## Distance to the site's neighbours, substitution energy and change in volume per atom of point defects in crystals that contain iridium

Below are distance to the site's neighbours, substitution energy and change in volume per atom for 10 point defects in crystals that contain iridium. They come from calculations with PET-OMAD-S, carried out in UPET.

```json
[
  {"crystal": "Li2GaIr", "crystal structure": "F-43m", "defect": "Si-doped, cell of 32 atoms", "mean distance to neighbours (Å)": 2.4937, "substitution energy (eV)": -0.7, "change in volume (%)": -0.95},
  {"crystal": "IrO2", "crystal structure": "P4_2/mnm", "defect": "Ga-doped, cell of 24 atoms", "mean distance to neighbours (Å)": 1.9697, "substitution energy (eV)": -2.4, "change in volume (%)": -0.51},
  {"crystal": "Al8Cu2PtIr", "crystal structure": "C222", "defect": "Si-doped, cell of 36 atoms", "mean distance to neighbours (Å)": 2.9369, "substitution energy (eV)": 0.2, "change in volume (%)": -0.44},
  {"crystal": "NiPtIr2Si4", "crystal structure": "Pm", "defect": "Ru-doped, cell of 32 atoms", "mean distance to neighbours (Å)": 2.5931, "substitution energy (eV)": 0.3, "change in volume (%)": -0.39},
  {"crystal": "BaIr2P2", "crystal structure": "I4/mmm", "defect": "S-doped, cell of 25 atoms", "mean distance to neighbours (Å)": 2.4130, "substitution energy (eV)": 0.8, "change in volume (%)": -0.23},
  {"crystal": "PtIrMo6", "crystal structure": "Pm-3", "defect": "Ag-doped, cell of 32 atoms", "mean distance to neighbours (Å)": 2.7879, "substitution energy (eV)": 2.0, "change in volume (%)": 0.22},
  {"crystal": "Ni2Ir3RuSi3", "crystal structure": "P3m1", "defect": "Ag-doped, cell of 36 atoms", "mean distance to neighbours (Å)": 2.6527, "substitution energy (eV)": 1.6, "change in volume (%)": 0.92},
  {"crystal": "Li2IrReO6", "crystal structure": "R3", "defect": "Nb-doped, cell of 40 atoms", "mean distance to neighbours (Å)": 1.9672, "substitution energy (eV)": -2.9, "change in volume (%)": 0.98},
  {"crystal": "IrSn2", "crystal structure": "fluorite", "defect": "Bi-doped, cell of 24 atoms", "mean distance to neighbours (Å)": 2.7969, "substitution energy (eV)": 0.7, "change in volume (%)": 1.08},
  {"crystal": "TiIrO4", "crystal structure": "Cmmm", "defect": "In-doped, cell of 24 atoms", "mean distance to neighbours (Å)": 2.1285, "substitution energy (eV)": -1.7, "change in volume (%)": 2.38}
]
```

The highest substitution energy in the table belongs to Ag-doped PtIrMo6 (2.0 eV), the lowest to Nb-doped Li2IrReO6 (−2.9 eV). Broadly, a larger distance to the site's neighbours comes with a higher substitution energy in this table, although the pattern is not strict.

The tendency does not hold for Si-doped Al8Cu2PtIr and S-doped BaIr2P2. Although Si-doped Al8Cu2PtIr has the larger distance to the site's neighbours, 2.9369 Å compared with 2.4130 Å, its substitution energy of 0.2 eV is lower than the 0.8 eV of S-doped BaIr2P2. A further exception is Bi-doped IrSn2 compared with Ag-doped Ni2Ir3RuSi3. Although Bi-doped IrSn2 has a larger distance to the site's neighbours (2.7969 Å versus 2.6527 Å), its substitution energy of 0.7 eV is lower than the 1.6 eV found for Ag-doped Ni2Ir3RuSi3. For the 3 entries that contain oxygen, the mean substitution energy is −2.3 eV. The remaining entries give 0.7 eV.

For the defect energies, the defects are neutral and the pure elements serve as the source and sink of atoms.